### Table of Young's modulus, Poisson's ratio and transverse speed of sound for crystals that contain copper

Calculations with PET-MAD-S 1.6 in UPET supplied the Young's modulus, Poisson's ratio and transverse speed of sound of the 18 crystals that contain copper shown in the table. Mean atomic masses in the table follow from the formulas and are not outputs of the calculations.

| crystal | Young's modulus (GPa) | Poisson's ratio | mean atomic mass (u) | transverse speed of sound (km/s) |
|---|---|---|---|---|
| Be2AlCuS4 (I-42m) | 121 | 0.2726 | 29.6 | 4.0 |
| ZrCuN2 (P3m1) | 189 | 0.3459 | 45.7 | 3.3 |
| MgCuP (P4/nmm) | 123 | 0.2815 | 39.6 | 3.3 |
| Zn3CuSiSn3P8 (C2) | 100 | 0.2667 | 55.7 | 3.0 |
| AlCuBrN (I2_12_12_1) | 105 | 0.3016 | 46.1 | 2.9 |
| LiLaCu2P2 (P-3m1) | 117 | 0.2761 | 55.8 | 2.8 |
| TiCu4Pt (F-43m) | 190 | 0.3015 | 82.9 | 2.6 |
| ZnCu (NiAs type) | 134 | 0.3059 | 64.5 | 2.4 |
| Cu3Ir (Cu3Au type) | 200 | 0.3255 | 95.7 | 2.4 |
| CuAg3 (Cu3Au type) | 118 | 0.2967 | 96.8 | 2.1 |
| LiCuAu (Imma) | 103 | 0.2811 | 89.2 | 2.1 |
| TlCuSeS (P-4) | 56 | 0.3488 | 94.7 | 1.8 |
| Cu3AuSn4 (C2) | 73 | 0.3555 | 107.8 | 1.7 |
| LiCuBrCl (P3m1) | 27 | 0.3806 | 46.5 | 1.6 |
| ZnCu2Hg (Pmmm) | 82 | 0.3710 | 98.3 | 1.6 |
| InCu2Pd2SnBi2 (P3m1) | 67 | 0.3704 | 123.9 | 1.6 |
| CuAg5Sn6 (R-3) | 33 | 0.4140 | 109.6 | 1.2 |
| AlCuRu (half-Heusler) | 19 | 0.4795 | 63.9 | 0.9 |

Crystals with a higher transverse speed of sound generally have a higher Young's modulus as well. Be2AlCuS4 has a higher transverse speed of sound than Cu3Ir (4.0 km/s against 2.4 km/s), yet its Young's modulus is lower, at 121 GPa against 200 GPa. Likewise, Zn3CuSiSn3P8 and ZnCu do not follow the pattern. With 3.0 km/s, Zn3CuSiSn3P8 has the higher transverse speed of sound of the two, compared with 2.4 km/s for ZnCu, yet the Young's modulus of Zn3CuSiSn3P8 (100 GPa) is lower than that of ZnCu (134 GPa). Among the crystals listed, Cu3Ir has the highest Young's modulus, at 200 GPa, and AlCuRu the lowest Young's modulus, at 19 GPa.